Shortest interatomic distance, volume per atom and density of crystals of two elements

We calculated the shortest interatomic distance, volume per atom and density of 10 crystals of two elements at the PBEsol level with the unnamed code. The values are listed in the table below.

```
crystal	shortest distance (Å)	volume per atom (Å³)	density (g/cm³)
TiO2 (P2_1/c)	1.866	9.54	4.63
Tl5Te3 (I4/mcm)	3.152	30.65	9.51
InSb (P3_121)	2.826	30.44	6.45
ZrCu5 (F-43m)	2.385	13.04	8.68
TiRh (P4/mmm)	2.670	14.44	8.67
V3Si (Pm-3n)	2.325	12.56	5.98
AlNi3 (Cu3Au type)	2.488	10.90	7.74
TiNi (CsCl type)	2.573	13.11	6.75
TiAs (P6_3/mmc)	2.506	16.77	6.08
CaSi2 (R-3m)	2.362	21.27	2.50
```

The values of volume per atom span the interval between 9.54 Å³, for TiO2, and 30.65 Å³, for Tl5Te3. There is a broad tendency for the shortest interatomic distance to increase with the volume per atom: entries with a larger volume per atom mostly show a larger shortest interatomic distance. A comparison of CaSi2 and TiNi runs against this tendency. CaSi2 has the larger volume per atom of the two (21.27 Å³ against 13.11 Å³), while its shortest interatomic distance (2.362 Å) is smaller than that of TiNi (2.573 Å).